For 7 crystals of two elements, we collect here the c-axis product of resistivity and mean free path, basal-plane Drude plasma energy and mean nearest-neighbour distance as obtained from PBEsol calculations carried out in VASP 6.6.1. Unlike the other columns, the mean atomic mass is fixed by the formula and needs no calculation.

```
crystal  structure  mean atomic mass (u)  c-axis product of resistivity and mean free path (×10⁻¹⁶ Ω m²)  basal-plane Drude plasma energy (eV)  mean nearest-neighbour distance (Å)
HfBe5       P6/mmm                    37                                                           20.25                                 3.691                                 2.22
TiAl       WC type                    37                                                           11.95                                 5.150                                 2.83
MnPt        P4/mmm                   125                                                            6.58                                 5.378                                 2.68
Pd3Sn       I4/mmm                   109                                                            7.61                                 5.490                                 2.78
MgRu       WC type                    63                                                            9.65                                 5.911                                 2.73
In3Ag2       P-3m1                   112                                                            9.55                                 7.349                                 2.85
CdHg2       P6/mmm                   171                                                            8.41                                 8.580                                 2.98
```

Among these crystals, CdHg2 has the largest mean nearest-neighbour distance, at 2.98 Å, while HfBe5 has the smallest, at 2.22 Å. A larger mean nearest-neighbour distance generally goes along with a higher basal-plane Drude plasma energy in this set.

An example of an exception is provided by TiAl and MgRu. The mean nearest-neighbour distance is larger for TiAl (2.83 Å) than for MgRu (2.73 Å), but the basal-plane Drude plasma energy is lower for TiAl, at 5.150 eV against 5.911 eV. With mean nearest-neighbour distances of 2.83 Å and 2.85 Å, TiAl and In3Ag2 are almost alike in this respect, but their basal-plane Drude plasma energies, 5.150 eV and 7.349 eV, are clearly apart.